### Calculated density and formation energy of crystals of space group Cm

In this exercise we work with 10 crystals of space group Cm, whose density and formation energy were computed at the RPBE level in SIESTA.

```
crystal        density (g/cm³)  formation energy (eV/atom)
Ta3Si3C5                 9.540                        0.11
SiGe2Sn                  4.506                        0.06
AlGa5Sb5P                4.716                       −0.20
MgZnO2                   3.955                       −1.98
Pd6BiSb3Se4              8.055                       −0.34
SiGe2Pb                  5.538                        0.19
Cd3Pb3Te3SeS2            6.936                       −0.43
Si2Ge4SnPb               5.042                        0.13
Ba3InCdSb4               5.522                       −0.82
AlGa5Sb5N                4.958                       −0.03
```

At the top of the range stands Ta3Si3C5, with a density of 9.540 g/cm³. At the bottom stands MgZnO2, with 3.955 g/cm³. No clear connection between formation energy and density can be read from these values.